### Table of mean nearest-neighbour distance and surface energy for films that contain tungsten

This page collects 7 films that contain tungsten together with their mean nearest-neighbour distance and surface energy, which we calculated with CHGNet 0.3.0 using the chgnet package.

```
crystal,crystal structure,film,mean nearest-neighbour distance (Å),surface energy (J/m²)
WMo2(010),Fmmm,6.7 Å,2.6956,2.07
WMo3Si8(010),Immm,3.9 Å,2.5080,0.88
IrWO4(100),P-42_1m,6.9 Å,1.9508,0.88
W2MoSi6(100),C2/m,3.9 Å,2.5087,0.79
Sr2ZnWO6(010),P2_1/c,5.6 Å,1.9562,0.75
RuWO5(010),Amm2,5.9 Å,1.9015,0.52
ZnWO4(010),P2/c,11.4 Å,1.9004,0.29
```

- There is a general tendency for the mean nearest-neighbour distance to be larger in crystals whose surface energy is higher, with some exceptions.
- IrWO4(100) and W2MoSi6(100) break the pattern: IrWO4(100) has the higher surface energy of the two (0.88 J/m² versus 0.79 J/m²), and still its mean nearest-neighbour distance (1.9508 Å) is smaller than that of W2MoSi6(100) (2.5087 Å).
- If we separate out the 3 crystals that contain molybdenum, their mean surface energy is 1.25 J/m², against 0.61 J/m² for the remainder of the table.
- The highest surface energy in the table belongs to WMo2(010) (2.07 J/m²), and the lowest to ZnWO4(010) (0.29 J/m²).